Density of states near the Fermi level and work function in films that contain tantalum, calculated values

The table holds 10 films that contain tantalum. It lists their density of states near the Fermi level and work function. SIESTA was used to compute these with WC. The structures used here come from a relaxation with PBE.

```
crystal           crystal structure                    film  DOS within 0.2 eV of the Fermi level (states/eV per atom)  work function (eV)
TaNbN2(100)                    Imm2                   5.9 Å                                                        0.6                3.86
TaReSi4(100)                   C2/m                  11.9 Å                                                        0.4                5.01
TaCu(11-20)                    R-3m                   9.8 Å                                                        0.8                3.49
Ta2Nb3N5(010)                  Amm2                  14.8 Å                                                        0.3                4.21
TaNbWC3(010)                   Imm2                   4.4 Å                                                        0.5                3.54
Ta3V2WC6(11-20)                   –   9 Å, W at the surface                                                        0.4                4.31
ScTaCo2(110)                 P4/mmm                   8.7 Å                                                        0.7                3.46
TiTa2Si6(001)                  C222                  13.2 Å                                                        0.6                4.05
TaW2MoN4(11-20)                P3m1                   7.2 Å                                                        0.6                4.08
Ta3V2MoC6(11-20)                  –  9 Å, Mo at the surface                                                        0.5                4.17
```

TaReSi4(100) has the largest work function in the table, at 5.01 eV. ScTaCo2(110) has the smallest, at 3.46 eV. Crystals with a larger work function mostly have a lower density of states near the Fermi level. This is a tendency, not a strict rule.

An exception: TaW2MoN4(11-20) has a work function of 4.08 eV, above the 3.54 eV of TaNbWC3(010). Its density of states near the Fermi level, 0.6 states/eV per atom, is higher than the 0.5 states/eV per atom of TaNbWC3(010). A similar work function does not mean a similar density of states near the Fermi level. TaCu(11-20) and TaNbWC3(010) show this. Their work functions are 3.49 eV and 3.54 eV, their densities of states near the Fermi level 0.8 states/eV per atom and 0.5 states/eV per atom.